### Point defects in crystals that contain mercury: change in volume per atom, distance to the site's neighbours and substitution energy

The table lists the change in volume per atom, distance to the site's neighbours and substitution energy of 9 point defects in crystals that contain mercury, all calculated with PBEsol in GPAW.

```
crystal,crystal structure,defect,change in volume (%),mean distance to neighbours (Å),substitution energy (eV)
K4HgP2,R-3m,"Rb-doped, cell of 28 atoms",0.83,3.648,0.06
CdHgTeS,R3m,"Cl-doped, cell of 28 atoms",0.14,2.906,-0.85
Cd3Hg2Te3Se2,R3m,"Bi-doped, cell of 30 atoms",0.26,2.804,1.76
CdHgSeS,R3m,"Sb-doped, −1.5% biaxial strain in the (0001) plane, cell of 28 atoms",2.16,2.680,1.47
Cd2Hg2Te3Se,P3m1,"As-doped, cell of 32 atoms",-0.50,2.583,1.10
Cu2HgSiSe4,I-4,"In-doped, cell of 32 atoms",1.86,2.580,-0.07
Cd3Hg3Te4S2,Pm,"P-doped, cell of 24 atoms",-3.14,2.479,1.05
Cu2HgSiTe4,I-42m,"B-doped, cell of 32 atoms",-2.62,2.299,1.01
Cu2HgSnS4,I-42m,"Al-doped, cell of 32 atoms",-1.87,2.281,-1.45
```

Bi-doped Cd3Hg2Te3Se2 shows the highest substitution energy in the table (1.76 eV), Al-doped Cu2HgSnS4 the lowest (-1.45 eV). No clear relation between the substitution energy and the distance to the site's neighbours appears in this table. The 4 crystals that contain selenium have a mean substitution energy of 1.06 eV, the remainder one of -0.04 eV. Defect energies are for neutral defects, with atoms exchanged with the pure elements.